Calculated formation energy, density and volume per atom of crystals of space group Pnma

This section collects formation energy, density and volume per atom for 8 crystals of space group Pnma. The values are results of SevenNet-0 calculations carried out with SevenNet. The mean atomic mass listed in the table is not a calculated result. It follows directly from the chemical formula.

```
crystal	mean atomic mass (u)	formation energy (eV/atom)	density (g/cm³)	volume per atom (Å³)
TlAgTe	146.6	-0.25	8.394	29.00
RhGe	87.8	-0.58	9.435	15.45
YNi	73.8	-0.45	6.056	20.23
HfO2	70.2	-3.46	11.507	10.12
TiSe	63.4	-1.13	5.983	17.60
NaTaO3	50.4	-2.69	6.889	12.15
LaF3	49.0	-4.14	5.547	14.66
CdTiO3	41.7	-2.27	6.086	11.37
```

- Among these crystals, TlAgTe has the largest volume per atom (29.00 Å³), while HfO2 has the smallest (10.12 Å³).
- There is a general tendency for the volume per atom to be larger in crystals whose formation energy is higher.
- An exception is found in CdTiO3 and LaF3. The formation energy is -2.27 eV/atom for CdTiO3 and -4.14 eV/atom for LaF3, so CdTiO3 has the higher formation energy, while its volume per atom, 11.37 Å³, is smaller than that of LaF3, 14.66 Å³.
- The 3 crystals that contain oxygen have a mean volume per atom of 11.21 Å³, the others one of 19.39 Å³.